Comparing density and volume per atom across crystals that contain tungsten

The density and volume per atom shown below were not measured but calculated, with PBEsol in VASP, for 11 crystals that contain tungsten. We should keep in mind that the mean atomic mass is fixed by the formula and is therefore not a calculated result.

```
crystal           mean atomic mass (u)  density (g/cm³)  volume per atom (Å³)
FeW2B2 (Immm)                     89.0           14.588                 10.13
ZrW3N4 (C2/m)                     87.3           13.734                 10.56
HfRuWN3 (I4mm)                    84.2           13.034                 10.73
Ta3WO8 (P2/m)                     71.2           10.262                 11.53
Ta5Nb2WC6 (Pm)                    96.2           13.292                 12.02
Ba2MnWO6 (Fm-3m)                  60.9            7.414                 13.65
W3Si4Ge2 (Cm)                     89.9           10.756                 13.88
WSiGe (Cmcm)                      94.9           11.130                 14.15
ZrW3Si4 (Pmm2)                    94.4           10.224                 15.33
Pt2WSnS8 (C2/m)                   79.1            6.175                 21.27
HfWSe5 (I4mm)                    108.2            4.564                 39.35
```

The volume per atom and the density generally move in opposite directions here: where the volume per atom is larger, the density is usually lower. An exception can be found in WSiGe and Ta3WO8. With 14.15 Å³, WSiGe has a larger volume per atom than Ta3WO8 with 11.53 Å³, yet its density (11.130 g/cm³) is higher than the density of Ta3WO8 (10.262 g/cm³). Comparing WSiGe and Ta3WO8, we find that WSiGe has the larger volume per atom but still the higher density. Density is the mean atomic mass divided by the volume per atom, and the mean atomic mass of WSiGe is 94.9 u, compared with 71.2 u for Ta3WO8. That difference in mass explains the result. Reading down the column, we find that the volume per atom is largest for HfWSe5, at 39.35 Å³, and smallest for FeW2B2, at 10.13 Å³.